This table covers 10 crystals that contain strontium. Their mean nearest-neighbour distance and formation energy were calculated in GPAW at the PBEsol level. The mean atomic mass is not a calculated result but follows from the formula.

```
crystal	structure	mean nearest-neighbour distance (Å)	formation energy (eV/atom)	mean atomic mass (u)
SrTiRu6Si4	P6/mmm	2.5134	-0.313	71
Sr2SiGeO6	P4/mmm	1.9969	-2.581	37
Sr2PdPt3	R-3m	2.8995	-0.770	144
SrHfO3	Pnma	2.1669	-3.416	63
Sr2TiNbO6	I4/m	2.1125	-3.115	41
SrAg4BiP	R3m	2.7651	-0.230	108
SrPt2As2	P4/nmm	2.6763	-0.760	126
SrHf5	P2/m	3.0457	0.357	163
Sr2TiSnO6	P4/mmm	2.1236	-2.755	44
SrPdPt	Imma	2.8973	-0.721	130
```

On the whole, entries whose mean nearest-neighbour distance is larger also show a higher mean atomic mass. Despite a mean nearest-neighbour distance of 2.7651 Å, larger than the 2.6763 Å of SrPt2As2, SrAg4BiP has a mean atomic mass of 108 u, which is lower than the 126 u of SrPt2As2. The largest mean nearest-neighbour distance in the table belongs to SrHf5 (3.0457 Å), the smallest to Sr2SiGeO6 (1.9969 Å).